Here are 9 zinc-doped crystals. The change in volume per atom and distance to the site's neighbours in each row come from PET-MAD-S 1.6 calculations run in UPET.

```
crystal,crystal structure,defect,change in volume (%),mean distance to neighbours (Å)
ThAl4C4,I4/m,"Zn-doped, cell of 27 atoms",0.606,2.1175
Mo3Si,Pm-3n,"Zn-doped, cell of 32 atoms",0.132,2.7502
Be4GaRe,F-43m,"Zn-doped, cell of 24 atoms",-0.405,2.5934
KZrCuS3,Cmcm,"Zn-doped, cell of 36 atoms",0.690,2.3065
CuAu3,P4/mmm,"Zn-doped, +1.5% biaxial strain in the (001) plane, cell of 32 atoms",-0.857,2.8069
Al4Sb3As,Amm2,"Zn-doped, cell of 32 atoms",-0.279,2.5913
Ti4C3,R-3m,"Zn-doped, cell of 28 atoms",-0.262,2.2374
GaInP2,R3m,"Zn-doped, cell of 28 atoms",-1.958,2.3435
Li2Si,R-3m,"Zn-doped, cell of 24 atoms",-2.171,2.8421
```

The distance to the site's neighbours ranges from 2.1175 Å for Zn-doped ThAl4C4 up to 2.8421 Å for Zn-doped Li2Si. Crystals with a larger change in volume per atom mostly have a smaller distance to the site's neighbours. Compare Zn-doped Mo3Si and Zn-doped GaInP2. The change in volume per atom of Zn-doped Mo3Si is larger, 0.132 % against -1.958 %, but its distance to the site's neighbours is larger: 2.7502 Å against 2.3435 Å.